## Crystals of the CsCl type: density and lattice parameter a

Below are density and lattice parameter a of 16 crystals of the CsCl type. The values come from PBE calculations run in VASP 6.6.1. Atomic masses were taken from the formulas. They are not calculation output.

\begin{tabular}{lrrr}
\hline
crystal & density (g/cm³) & mean atomic mass (u) & a (Å) \\
\hline
ErBe & 7.6 & 88.14 & 3.374 \\
CsCl & 3.8 & 84.18 & 4.207 \\
GaAs & 6.3 & 72.32 & 3.372 \\
TaTl & 15.8 & 192.66 & 3.437 \\
BaH & 4.9 & 69.17 & 3.613 \\
TiBr & 6.0 & 63.89 & 3.278 \\
MgRh & 6.9 & 63.61 & 3.121 \\
RbCl & 3.1 & 60.46 & 4.000 \\
PbTe & 8.7 & 167.40 & 3.995 \\
HfPt & 16.8 & 186.79 & 3.329 \\
KCd & 3.1 & 75.75 & 4.335 \\
KI & 3.4 & 83.00 & 4.345 \\
NaSc & 2.0 & 33.97 & 3.823 \\
MgAu & 10.2 & 110.64 & 3.301 \\
TaBe & 11.8 & 94.98 & 2.999 \\
RbSi & 2.8 & 56.78 & 4.080 \\
\hline
\end{tabular}

In most pairs of crystals, the one with the higher density has the smaller lattice parameter a. An exception: TaTl has a higher density than TiBr (15.8 g/cm³, 6.0 g/cm³), while its lattice parameter a of 3.437 Å is larger than the 3.278 Å of TiBr. Comparing CsCl with NaSc gives a further exception. With 3.8 g/cm³, the density of CsCl is higher than the 2.0 g/cm³ of NaSc, but the lattice parameter a of CsCl is larger: 4.207 Å versus 3.823 Å.